Calculated minimum direct gaps of crystals that contain germanium

This table holds calculated minimum direct gaps for 15 crystals that contain germanium. The calculations used PBE0 as implemented in VASP. Before these calculations, each structure was relaxed with PBE. Unlike the other columns, the mean atomic mass follows directly from the formula.

| crystal | mean atomic mass (u) | minimum direct gap (eV) |
|---|---|---|
| Si3GeO8 (C2/m) | 23.7 | 6.335 |
| Zr2SiGeO8 (Cmm2) | 34.3 | 4.946 |
| Si5GeC6 (P3m1) | 23.8 | 4.856 |
| HfGeO4 (P-42_1m) | 52.5 | 4.799 |
| GeSnO4 (P2_1) | 42.6 | 4.770 |
| Ge2SiN4 (R3m) | 32.8 | 3.869 |
| ZnGeN2 (P2_1/c) | 41.5 | 3.456 |
| Hf3Ge3N8 (P-6) | 61.8 | 3.410 |
| Si7Ge (P-4m2) | 33.7 | 1.983 |
| Sc2GeTe2Se2 (Imm2) | 82.2 | 1.749 |
| SiGe (Ama2) | 50.4 | 1.738 |
| GeTe (R3m) | 100.1 | 1.634 |
| ZnGeN2 (R3m) | 41.5 | 1.026 |
| GeSn2Te3 (P-3m1) | 115.5 | 0.929 |
| Ba3Sr3Ge2S2 (P-4m2) | 88.4 | 0.567 |

- In most cases, the mean atomic mass is lower where the minimum direct gap is larger.
- HfGeO4 has a larger minimum direct gap than Si7Ge (4.799 eV against 1.983 eV). Its mean atomic mass is nevertheless higher: 52.5 u against 33.7 u.
- Range of the minimum direct gap: from 0.567 eV for Ba3Sr3Ge2S2 to 6.335 eV for Si3GeO8.
- Of the listed crystals, 4 contain oxygen. Their mean minimum direct gap is 5.213 eV, against 2.292 eV for the remainder.